**Work function, surface energy and mean nearest-neighbour distance of films with (110) faces that contain tin: Calculated Values**

The table lists the work function, surface energy and mean nearest-neighbour distance of 10 films with (110) faces that contain tin, calculated with PBEsol in VASP.

| crystal | crystal structure | film | work function (eV) | surface energy (J/m²) | mean nearest-neighbour distance (Å) |
|---|---|---|---|---|---|
| IrSnO4(110) | I4_1md | 4.6 Å | 5.9 | 1.555 | 1.96 |
| SnAs(110) | rock salt | 8.1 Å | 4.8 | 0.577 | 2.72 |
| VCo2Sn(110) | Heusler | 6.3 Å | 4.5 | 1.767 | 2.47 |
| ScAuSn(110) | half-Heusler | 6.8 Å | 4.4 | 1.451 | 2.76 |
| TiCo2Sn(110) | Heusler | 6.4 Å | 4.4 | 1.825 | 2.49 |
| MgCuSn(110) | half-Heusler | 8.7 Å | 4.3 | 1.042 | 2.62 |
| LiCdPtSn(110) | F-43m | 6.9 Å | 4.3 | 0.840 | 2.78 |
| SnSe(110) | rock salt | 6.4 Å | 4.1 | 0.560 | 2.89 |
| Si2Sn(110) | I4/mmm | 7.1 Å | 3.9 | 0.746 | 2.62 |
| Li2AuSn(110) | F-43m | 4.6 Å | 3.9 | 0.733 | 2.69 |

In most pairs, the crystal with the larger mean nearest-neighbour distance has the lower surface energy. ScAuSn(110) and Si2Sn(110) run against this tendency: ScAuSn(110) has the larger mean nearest-neighbour distance (2.76 Å against 2.62 Å), yet its surface energy is higher, 1.451 J/m² against 0.746 J/m². The comparison of TiCo2Sn(110) with IrSnO4(110) gives one more exception. Although TiCo2Sn(110) has the larger mean nearest-neighbour distance (2.49 Å against 1.96 Å), its surface energy is higher than that of IrSnO4(110) (1.825 J/m² against 1.555 J/m²). The mean nearest-neighbour distance barely differs between ScAuSn(110) (2.76 Å) and LiCdPtSn(110) (2.78 Å), while the surface energy does: 1.451 J/m² against 0.840 J/m².